Crystals of space group P-1 that contain fluorine: calculated net spin moment per atom, volume per atom and band gap on the k-point mesh

Calculations with PBE+U in VASP 6.6.1 yielded the net spin moment per atom, volume per atom and band gap on the k-point mesh of 9 crystals of space group P-1 that contain fluorine, which are listed below. A gap below 0.1 eV counts as zero. The mean atomic mass listed in the table follows from the composition and requires no calculation.

| crystal | mean atomic mass (u) | net moment per atom (μB) | volume per atom (Å³) | gap on the k-point mesh (eV) |
|---|---|---|---|---|
| Eu2Mg7F18 | 30.22 | 0.52 | 12.24 | 3.21 |
| KHf2MnF11 | 44.00 | 0.33 | 15.80 | 5.47 |
| NaTl2CoF6 | 60.47 | 0.00 | 15.76 | 1.49 |
| KVTl2F6 | 61.28 | 0.20 | 18.58 | 2.48 |
| K3MnF6 | 28.62 | 0.40 | 17.43 | 1.83 |
| Ca2VCuF10 | 27.47 | 0.00 | 16.01 | 1.51 |
| Sr2CrCuF10 | 34.34 | 0.21 | 16.72 | 0.00 |
| Rb2VInF6 | 45.07 | 0.20 | 19.25 | 2.48 |
| ZnFeF5 | 30.89 | 0.00 | 13.76 | 3.43 |

A comparison of the net spin moment per atom with the band gap on the k-point mesh reveals no clear trend for the crystals listed.